Minimum direct gap and electron affinity across films that contain antimony

Here 10 films that contain antimony appear with their minimum direct gap and electron affinity, each computed with PBE+D3 using SIESTA 5.4.2. The structures come from a prior relaxation with PBEsol.

\begin{tabular}{lrrrr}
\hline
crystal & crystal structure & film & minimum direct gap (eV) & electron affinity (eV) \\
\hline
SbPO4(010) & P2\_1/m & 14.6 Å & 3.775 & 3.2 \\
In5BiSb4(11-20) & R3m & 4.6 Å & 1.437 & 3.4 \\
AlGaInSb3(11-20) & P3m1 & 4.4 Å & 1.386 & 3.5 \\
In5Sb2P3(100) & I-4m2 & 8.7 Å & 0.773 & 3.8 \\
AlGa4Sb5(11-20) & R3m & 8.7 Å & 1.123 & 3.8 \\
GaBSbAs(11-20) & R3m & 3.8 Å & 1.331 & 3.9 \\
AlSb(110) & zinc blende & 13.1 Å & 1.254 & 4.0 \\
Al4GaSb3P2(11-20) & R3m & 8.3 Å & 1.149 & 4.0 \\
ZnSnSb2(110) & I-42d & 4.4 Å & 0.853 & 4.1 \\
Al3Ga2SbAs4(11-20) & R3m & 6.1 Å & 0.156 & 4.8 \\
\hline
\end{tabular}

The minimum direct gap ranges from 0.156 eV for Al3Ga2SbAs4(11-20) to 3.775 eV for SbPO4(010). The table shows a tendency for the minimum direct gap to decrease as the electron affinity increases. AlSb(110) breaks the pattern relative to In5Sb2P3(100). Its electron affinity is larger (4.0 eV against 3.8 eV), and still its minimum direct gap is larger (1.254 eV against 0.773 eV). Crystals that contain phosphorus (3 of them) reach a mean minimum direct gap of 1.899 eV, against 1.077 eV for the rest.